### Crystals that contain platinum: c-axis Drude plasma energy, c-axis product of resistivity and mean free path and minimum optical phonon frequency

For 12 crystals that contain platinum we calculated the c-axis Drude plasma energy, c-axis product of resistivity and mean free path and minimum optical phonon frequency with PBEsol in VASP, and the table collects those values.

```json
[
  {"crystal": "FePt", "structure": "P4/mmm", "c-axis Drude plasma energy (eV)": 6.09, "c-axis product of resistivity and mean free path (×10⁻¹⁶ Ω m²)": 10.130, "min. optical phonon at Γ (cm⁻¹)": 167.2},
  {"crystal": "TiPtRuSi2", "structure": "I-4m2", "c-axis Drude plasma energy (eV)": 5.31, "c-axis product of resistivity and mean free path (×10⁻¹⁶ Ω m²)": 8.839, "min. optical phonon at Γ (cm⁻¹)": 86.5},
  {"crystal": "CuPt", "structure": "P4/mmm", "c-axis Drude plasma energy (eV)": 6.29, "c-axis product of resistivity and mean free path (×10⁻¹⁶ Ω m²)": 8.490, "min. optical phonon at Γ (cm⁻¹)": 168.1},
  {"crystal": "Al2CuPt", "structure": "P3m1", "c-axis Drude plasma energy (eV)": 7.17, "c-axis product of resistivity and mean free path (×10⁻¹⁶ Ω m²)": 9.700, "min. optical phonon at Γ (cm⁻¹)": 72.9},
  {"crystal": "PtTe", "structure": "WC type", "c-axis Drude plasma energy (eV)": 6.99, "c-axis product of resistivity and mean free path (×10⁻¹⁶ Ω m²)": 6.770, "min. optical phonon at Γ (cm⁻¹)": 57.1},
  {"crystal": "PdPtSn2", "structure": "P-3m1", "c-axis Drude plasma energy (eV)": 5.26, "c-axis product of resistivity and mean free path (×10⁻¹⁶ Ω m²)": 18.238, "min. optical phonon at Γ (cm⁻¹)": 94.7},
  {"crystal": "NiPtSi2", "structure": "P4mm", "c-axis Drude plasma energy (eV)": 5.18, "c-axis product of resistivity and mean free path (×10⁻¹⁶ Ω m²)": 13.000, "min. optical phonon at Γ (cm⁻¹)": 132.3},
  {"crystal": "Al2PtRh", "structure": "P4/mmm", "c-axis Drude plasma energy (eV)": 4.35, "c-axis product of resistivity and mean free path (×10⁻¹⁶ Ω m²)": 24.028, "min. optical phonon at Γ (cm⁻¹)": 105.0},
  {"crystal": "NiPt2Ru", "structure": "P4/mmm", "c-axis Drude plasma energy (eV)": 6.78, "c-axis product of resistivity and mean free path (×10⁻¹⁶ Ω m²)": 5.020, "min. optical phonon at Γ (cm⁻¹)": 114.8},
  {"crystal": "Ti2PtRh", "structure": "P4/mmm", "c-axis Drude plasma energy (eV)": 5.52, "c-axis product of resistivity and mean free path (×10⁻¹⁶ Ω m²)": 6.388, "min. optical phonon at Γ (cm⁻¹)": 112.8},
  {"crystal": "Ga2PtRh", "structure": "P4/mmm", "c-axis Drude plasma energy (eV)": 4.13, "c-axis product of resistivity and mean free path (×10⁻¹⁶ Ω m²)": 20.882, "min. optical phonon at Γ (cm⁻¹)": 73.8},
  {"crystal": "NbAlPtRu", "structure": "P4mm", "c-axis Drude plasma energy (eV)": 5.22, "c-axis product of resistivity and mean free path (×10⁻¹⁶ Ω m²)": 10.176, "min. optical phonon at Γ (cm⁻¹)": 101.6}
]
```

Among these crystals, CuPt has the highest minimum optical phonon frequency, 168.1 cm⁻¹, while PtTe has the lowest, 57.1 cm⁻¹. Minimum optical phonon frequency and c-axis product of resistivity and mean free path don't seem to be connected in any clear way for these crystals. So two crystals can match in minimum optical phonon frequency and still differ in c-axis product of resistivity and mean free path: Al2CuPt and Ga2PtRh have 72.9 cm⁻¹ and 73.8 cm⁻¹, but 9.700 ×10⁻¹⁶ Ω m² and 20.882 ×10⁻¹⁶ Ω m².